# Point defects in crystals that contain gallium and their outward shift of the neighbours, maximum shift of a host atom, density of states near the Fermi level and defect formation energy

The following table gives calculated values for the outward shift of the neighbours, maximum shift of a host atom, density of states near the Fermi level and defect formation energy of 9 point defects in crystals that contain gallium. All values come from PBE calculations performed in GPAW 26.7.0.

```
crystal    crystal structure                                                      defect  mean outward shift of neighbours (Å)  max. shift of a host atom (Å)  DOS within 0.4 eV of the Fermi level (states/eV per atom)  defect formation energy (eV)
AlGa2Bi3                P3m1           Bi-on-Ga antisite (site 2 of 2), cell of 24 atoms                                 0.278                          0.285                                                       0.18                          0.97
MnGa4                  Im-3m                         Ga-on-Mn antisite, cell of 30 atoms                                 0.070                          0.074                                                       0.42                          3.86
YGa5Co                P4/mmm                          Ga-on-Y antisite, cell of 28 atoms                                −0.050                          0.075                                                       0.40                          3.35
Nb3Ga                  Pm-3n                                Nb vacancy, cell of 31 atoms                                 0.006                          0.197                                                       1.15                          1.83
TaNbGa6                 C2/m  Ga vacancy (next to 8 Ga, 3 Nb and 1 Ta), cell of 23 atoms                                −0.082                          0.193                                                       0.32                          1.12
Sc3Ga8Au3               Immm                 Sc vacancy (18-fold site), cell of 27 atoms                                −0.013                          0.077                                                       0.37                          1.72
Ga4C                    R-3m                   C vacancy (4-fold site), cell of 29 atoms                                 1.141                          1.365                                                       0.27                          1.85
Ga2InAu2            P6_3/mmc                         Au-on-Ga antisite, cell of 30 atoms                                 0.166                          0.195                                                       0.37                          0.55
BaGa4Cu3              P4/mmm                  Cu vacancy (5-fold site), cell of 31 atoms                                 0.140                          0.568                                                       0.43                          0.26
```

A larger maximum shift of a host atom is usually accompanied by a larger outward shift of the neighbours in this table. An exception is the Ga vacancy in TaNbGa6 compared with the Ga-on-Mn antisite in MnGa4. Its maximum shift of a host atom is larger: 0.193 Å versus 0.074 Å. Its outward shift of the neighbours is smaller: −0.082 Å versus 0.070 Å. The extremes of the maximum shift of a host atom in this set are the C vacancy in Ga4C, at 1.365 Å, and the Ga-on-Mn antisite in MnGa4, at 0.074 Å, the former being the largest and the latter the smallest. Each defect is taken to be neutral, and its energy is for atoms exchanged with the pure elements.